Ran 14 point defects in crystals that contain sulfur in VASP 6.6.1 with r2SCAN+D3(BJ). The table lists the resulting density of states near the Fermi level and defect formation energy.

| crystal | crystal structure | defect | DOS within 0.4 eV of the Fermi level (states/eV per atom) | defect formation energy (eV) |
|---|---|---|---|---|
| PtSeS | P3m1 | S-on-Se antisite (site 2 of 3), cell of 36 atoms | 0.08 | -0.1 |
| Ti2SnS6 | P-31m | Ti vacancy, cell of 26 atoms | 0.09 | 5.7 |
| Pt3SnSe6S2 | P3m1 | Se vacancy (site 5 of 6), cell of 35 atoms | 0.18 | 2.1 |
| Sn2TeSe2S | Pm | Sn vacancy (next to 1 S, 3 Se and 2 Te), cell of 23 atoms | 0.19 | 3.0 |
| ZrHf2Nb2S10 | Cm | Hf-on-Nb antisite (site 1 of 2), cell of 30 atoms | 0.23 | -1.9 |
| ZrPtSe2S2 | P3m1 | Se vacancy (next to 3 Pt), cell of 23 atoms | 0.23 | 2.4 |
| Pt5TeSe8S | P3m1 | Pt vacancy (site 5 of 5), cell of 44 atoms | 0.27 | 2.6 |
| TaNbPdS6 | Cm | Ta interstitial, cell of 28 atoms | 0.27 | -0.6 |
| TaMoSe2S2 | P-6m2 | Ta interstitial, cell of 25 atoms | 0.28 | 0.3 |
| Hf2Te3S | C2/m | Hf-on-Te antisite (site 2 of 3), cell of 36 atoms | 0.32 | 4.3 |
| PtTeS | P-3m1 | S-on-Te antisite, cell of 24 atoms | 0.34 | -0.2 |
| NbWSeS3 | Cm | S vacancy (site 6 of 6), cell of 23 atoms | 0.34 | 3.4 |
| NbMoSe2S2 | P3m1 | S vacancy (next to 3 Mo), cell of 23 atoms | 0.42 | 3.7 |
| Ta2W2TeS7 | P3m1 | Te-on-S antisite (site 3 of 7), cell of 36 atoms | 0.43 | 1.3 |

Density of states near the Fermi level shows no clear dependence on defect formation energy in these rows. Largest value of density of states near the Fermi level is for the Te-on-S antisite in Ta2W2TeS7 (0.43 states/eV per atom). Smallest is for the S-on-Se antisite in PtSeS (0.08 states/eV per atom). The defect energies use the pure elements as the source and sink of atoms. All defects are neutral.